## Computed electron affinity and band gap of some films with (11-20) faces

The table collects calculated electron affinity and band gap for 9 films with (11-20) faces. The method was HSE06+D3(BJ), and the program VASP. All structures had first been relaxed with PBE, and the calculations were then done on them.

| crystal | crystal structure | film | electron affinity (eV) | band gap (eV) |
|---|---|---|---|---|
| Al3SbAsP(11-20) | P3m1 | 6.2 Å | 4.85 | 0.7 |
| Sr2AgAuBi2(11-20) | P-6m2 | 4.9 Å | 3.02 | 1.1 |
| GaInSb2(11-20) | P3m1 | 9.1 Å | 3.65 | 1.5 |
| GaInAs2(11-20) | P3m1 | 8.4 Å | 3.75 | 1.7 |
| Ga2SiTe(11-20) | P3m1 | 4.1 Å | 3.56 | 2.0 |
| Al2GaAsP2(11-20) | P3m1 | 3.9 Å | 3.43 | 2.8 |
| Al4AsP3(11-20) | R3m | 3.9 Å | 3.48 | 3.0 |
| RbKH2(11-20) | R-3m | 6.2 Å | 0.87 | 3.1 |
| LiCl(11-20) | wurtzite | 5.9 Å | 1.40 | 7.1 |

Looking down the column for band gap, we find the largest value for LiCl(11-20) (7.1 eV) and the smallest for Al3SbAsP(11-20) (0.7 eV). Crystals with a larger band gap mostly have a smaller electron affinity. Compare Ga2SiTe(11-20) with Sr2AgAuBi2(11-20). The band gap of Ga2SiTe(11-20) is 2.0 eV, that of Sr2AgAuBi2(11-20) 1.1 eV, and yet the electron affinity of Ga2SiTe(11-20) (3.56 eV) is larger than that of Sr2AgAuBi2(11-20) (3.02 eV).